Worked example with sheets that contain tin: band gap and mean nearest-neighbour distance

Here we look at 9 sheets that contain tin. For each one, the table gives the band gap and mean nearest-neighbour distance as calculated with WC using SIESTA.

```json
[
  {"crystal": "CdSn3O4", "band gap (eV)": 1.88, "mean nearest-neighbour distance (Å)": 2.1907},
  {"crystal": "SnO", "band gap (eV)": 2.96, "mean nearest-neighbour distance (Å)": 2.2553},
  {"crystal": "Pt2SnS6", "band gap (eV)": 1.98, "mean nearest-neighbour distance (Å)": 2.4194},
  {"crystal": "ZrHfSn2S8", "band gap (eV)": 1.20, "mean nearest-neighbour distance (Å)": 2.5395},
  {"crystal": "TiSnSe4", "band gap (eV)": 0.00, "mean nearest-neighbour distance (Å)": 2.6052},
  {"crystal": "Sn2SeS", "band gap (eV)": 1.03, "mean nearest-neighbour distance (Å)": 2.6650},
  {"crystal": "ZrHfSn2Se8", "band gap (eV)": 0.60, "mean nearest-neighbour distance (Å)": 2.6762},
  {"crystal": "GeSnTe4", "band gap (eV)": 0.00, "mean nearest-neighbour distance (Å)": 2.8687},
  {"crystal": "ZrHfSn2Te8", "band gap (eV)": 0.00, "mean nearest-neighbour distance (Å)": 2.8956}
]
```

One trend stands out: when the band gap is larger, the mean nearest-neighbour distance is in most cases smaller. Exceptions do occur, such as ZrHfSn2Se8 compared with TiSnSe4. With 0.60 eV against 0.00 eV, ZrHfSn2Se8 has the larger band gap, but its mean nearest-neighbour distance (2.6762 Å) is larger than that of TiSnSe4 (2.6052 Å). A quick scan shows that the mean nearest-neighbour distance ranges from 2.1907 Å for CdSn3O4 up to 2.8956 Å for ZrHfSn2Te8.